**Calculated ionisation energy, energy above the bulk, band gap and electron affinity of single layers**

Here I collect 8 single layers together with their ionisation energy, energy above the bulk, band gap and electron affinity. All values come from my own optB88-vdW calculations in SIESTA.

```json
[
  {"crystal": "BN", "ionisation energy (eV)": 6.11, "energy above the bulk (J/m²)": 0.5, "band gap (eV)": 4.62, "electron affinity (eV)": 1.5},
  {"crystal": "MoO3", "ionisation energy (eV)": 8.53, "energy above the bulk (J/m²)": 0.5, "band gap (eV)": 1.49, "electron affinity (eV)": 7.0},
  {"crystal": "WS2", "ionisation energy (eV)": 6.04, "energy above the bulk (J/m²)": 0.4, "band gap (eV)": 1.83, "electron affinity (eV)": 4.2},
  {"crystal": "ZrHfS4", "ionisation energy (eV)": 6.47, "energy above the bulk (J/m²)": 0.4, "band gap (eV)": 1.11, "electron affinity (eV)": 5.4},
  {"crystal": "SnO", "ionisation energy (eV)": 5.41, "energy above the bulk (J/m²)": 0.4, "band gap (eV)": 2.45, "electron affinity (eV)": 3.0},
  {"crystal": "Pt2SnS6", "ionisation energy (eV)": 6.65, "energy above the bulk (J/m²)": 0.4, "band gap (eV)": 1.93, "electron affinity (eV)": 4.7},
  {"crystal": "HfBrN", "ionisation energy (eV)": 6.17, "energy above the bulk (J/m²)": 0.3, "band gap (eV)": 2.09, "electron affinity (eV)": 4.1},
  {"crystal": "SbBr3", "ionisation energy (eV)": 6.85, "energy above the bulk (J/m²)": 0.3, "band gap (eV)": 2.51, "electron affinity (eV)": 4.3}
]
```

Where the electron affinity is larger, the band gap is mostly smaller. I would point to SbBr3 and HfBrN as a case that goes against this. Although SbBr3 has the larger electron affinity (4.3 eV, compared with 4.1 eV), its band gap (2.51 eV) is larger than that of HfBrN (2.09 eV).

At one end of the range in band gap stands BN with 4.62 eV, at the other ZrHfS4 with 1.11 eV. Among the 3 crystals that contain sulfur, the band gap averages 1.62 eV. Among the others it averages 2.63 eV.